The table below lists the work function, surface energy and mean nearest-neighbour distance of 8 films with (110) faces that contain silver. All values were calculated with PBE in the unnamed code.

```
crystal        crystal structure    film  work function (eV)  surface energy (J/m²)  mean nearest-neighbour distance (Å)
AgSe(110)            zinc blende   6.3 Å                 5.7                    0.3                               2.5306
ZnAgPt2(110)              P4/mmm   6.1 Å                 4.9                    1.4                               2.6712
Co2CuAg(110)                P4mm   3.8 Å                 4.7                    1.6                               2.4291
NiCuAgSn(110)              F-43m   8.9 Å                 4.3                    0.7                               2.6311
Al3Ag(110)                  P2/c  14.3 Å                 4.2                    0.9                               2.7744
MgTiTlAg(110)              F-43m  12.0 Å                 4.1                    0.8                               2.8634
ScAg2(110)                I4/mmm  10.1 Å                 4.0                    1.1                               2.8953
Mg2ZnAg(110)             Heusler  14.1 Å                 4.0                    0.7                               2.8617
```

In this table the surface energy and the mean nearest-neighbour distance show no clear relation to each other. Among these crystals the surface energy is highest for Co2CuAg(110) and lowest for AgSe(110), with values of 1.6 J/m² and 0.3 J/m².